# Crystals of two elements compared by basal-plane product of resistivity and mean free path, Drude plasma energy and volume per atom

For 16 crystals of two elements, the basal-plane product of resistivity and mean free path, Drude plasma energy and volume per atom shown below come from calculations with PBE, run in VASP. The column for mean atomic mass is the exception here: it is read off the formula, not computed.

```
crystal	basal-plane product of resistivity and mean free path (×10⁻¹⁶ Ω m²)	mean atomic mass (u)	Drude plasma energy (eV)	volume per atom (Å³)
PdPt (R-3m)	4.18	151	7.25	15.4
ZrHf (P-6m2)	16.26	135	3.69	22.9
LuPd2 (I4/mmm)	14.13	129	4.51	18.6
CoAu (P4/mmm)	7.79	128	6.39	14.6
InSn (P4/nmm)	8.73	117	8.51	28.1
Cu2Pt (I4/mmm)	7.55	107	6.90	13.2
FeSb (NiAs type)	9.39	89	4.72	17.5
CoPd (P3m1)	6.34	83	5.83	13.3
TaAl2 (P6/mmm)	11.66	78	4.78	16.3
KAg (P4/mmm)	57.09	73	2.36	35.2
Ni3Se2 (R32)	19.20	67	3.10	15.3
GaCu (P3m1)	7.85	67	7.90	14.6
MnGa (P4/mmm)	11.41	62	5.43	13.5
ZrP2 (P6/mmm)	6.00	51	7.92	16.5
Ti2N (rutile)	20.37	37	3.78	12.4
CrB2 (P6/mmm)	6.95	25	5.55	7.7
```

Looking at Drude plasma energy alone, InSn leads with 8.51 eV, and KAg trails with 2.36 eV. By and large, the higher the Drude plasma energy, the smaller the basal-plane product of resistivity and mean free path. Not every pair fits. With a Drude plasma energy of 8.51 eV, InSn is ahead of CoPd at 5.83 eV, but its basal-plane product of resistivity and mean free path of 8.73 ×10⁻¹⁶ Ω m² is larger than the 6.34 ×10⁻¹⁶ Ω m² of CoPd. Likewise, the Drude plasma energy of GaCu is higher than that of CrB2, 7.90 eV compared with 5.55 eV, and still its basal-plane product of resistivity and mean free path is larger: 7.85 ×10⁻¹⁶ Ω m² for GaCu, 6.95 ×10⁻¹⁶ Ω m² for CrB2.